**A table of calculated density and mean nearest-neighbour distance for crystals that contain phosphorus**

Calculations with PBEsol in VASP gave the density and mean nearest-neighbour distance for 11 crystals that contain phosphorus, which are tabulated below. The mean atomic mass was not a result of the calculations but followed from the chemical formula.

| crystal | structure | density (g/cm³) | mean nearest-neighbour distance (Å) | mean atomic mass (u) |
|---|---|---|---|---|
| GaIn3As2P2 | P3m1 | 5.111 | 2.518 | 78.2 |
| VPO5 | Cc | 3.280 | 1.554 | 23.1 |
| In4As2PN | P-42m | 5.698 | 2.373 | 81.8 |
| Ba2Ag2AsP | P-6m2 | 6.307 | 2.870 | 99.4 |
| CdGeAsP | Cc | 5.131 | 2.414 | 72.7 |
| CdSnPN | P3m1 | 5.776 | 2.302 | 69.0 |
| Ga4In4SbAs6P | Pm | 5.383 | 2.507 | 83.8 |
| In7As2P3N2 | Imm2 | 5.576 | 2.420 | 76.8 |
| Mn3GaFe3P | P-4m2 | 8.041 | 2.470 | 54.1 |
| In5Sb3P2 | R3m | 5.399 | 2.670 | 100.1 |
| RbSn2P3O12 | R-3 | 4.150 | 1.670 | 33.8 |

The data showed a general tendency for the mean nearest-neighbour distance to be larger where the mean atomic mass was higher. Against this tendency, the mean atomic mass of In4As2PN (81.8 u) exceeded that of Mn3GaFe3P (54.1 u), while the mean nearest-neighbour distance of In4As2PN, at 2.373 Å, was smaller than that of Mn3GaFe3P, at 2.470 Å.